**Calculated bulk modulus, elastic constant C11 and elastic constant C13 for crystals of space group R-3m**

All values in the table are calculated results: the bulk modulus, elastic constant C11 and elastic constant C13 of 7 crystals of space group R-3m, obtained with PBE in the unnamed plane-wave code.

| crystal | bulk modulus (GPa) | C11 (GPa) | C13 (GPa) |
|---|---|---|---|
| KLuS2 | 45.10 | 94.7 | 22.87 |
| GeC | 149.15 | 358.1 | 29.07 |
| SnC | 92.55 | 199.0 | 29.25 |
| MgGa2As2 | 56.02 | 106.5 | 29.65 |
| MgGa2P2 | 67.48 | 132.6 | 33.53 |
| SiC | 190.99 | 456.6 | 43.75 |
| Ta5W2C7 | 333.81 | 592.1 | 220.45 |

The order of the crystals by bulk modulus is exactly the same as their order by elastic constant C11. We split the table into the 4 crystals that contain carbon and the others. The mean elastic constant C11 is 401.5 GPa for the first group and 111.3 GPa for the second. The elastic constant C11 ranges from 94.7 GPa for KLuS2 up to 592.1 GPa for Ta5W2C7. We can follow a single element down its group in SiC 456.6 GPa, GeC 358.1 GPa, SnC 199.0 GPa. The elastic constant C11 decreases at each step.